Computed densities of states near the Fermi level of selected crystals that contain silicon

Below are the densities of states near the Fermi level of 9 crystals that contain silicon. They were calculated, not measured. The method was LDA, and the program was GPAW. Before these calculations, all structures were relaxed with PBEsol. The column of mean atomic mass was not calculated. It is derived from each formula.

```json
[
  {"crystal": "CrCdSi (C2)", "DOS within 0.2 eV of the Fermi level (states/eV per atom)": 0.74, "mean atomic mass (u)": 64.16},
  {"crystal": "Si7Sn (P3m1)", "DOS within 0.2 eV of the Fermi level (states/eV per atom)": 0.10, "mean atomic mass (u)": 39.41},
  {"crystal": "BaNaSi4 (P2/m)", "DOS within 0.2 eV of the Fermi level (states/eV per atom)": 0.35, "mean atomic mass (u)": 45.44},
  {"crystal": "CoNiSi2 (Pmn2_1)", "DOS within 0.2 eV of the Fermi level (states/eV per atom)": 0.33, "mean atomic mass (u)": 43.45},
  {"crystal": "GaAu2Si2B (P-6m2)", "DOS within 0.2 eV of the Fermi level (states/eV per atom)": 0.24, "mean atomic mass (u)": 88.44},
  {"crystal": "Si6SnC (R3m)", "DOS within 0.2 eV of the Fermi level (states/eV per atom)": 0.09, "mean atomic mass (u)": 37.40},
  {"crystal": "WSi2 (I4/mmm)", "DOS within 0.2 eV of the Fermi level (states/eV per atom)": 0.09, "mean atomic mass (u)": 80.00},
  {"crystal": "NaIrSi3 (I4mm)", "DOS within 0.2 eV of the Fermi level (states/eV per atom)": 0.36, "mean atomic mass (u)": 59.89},
  {"crystal": "PdRu3Si4 (Amm2)", "DOS within 0.2 eV of the Fermi level (states/eV per atom)": 0.47, "mean atomic mass (u)": 65.25}
]
```

No clear tendency links the density of states near the Fermi level to the mean atomic mass here.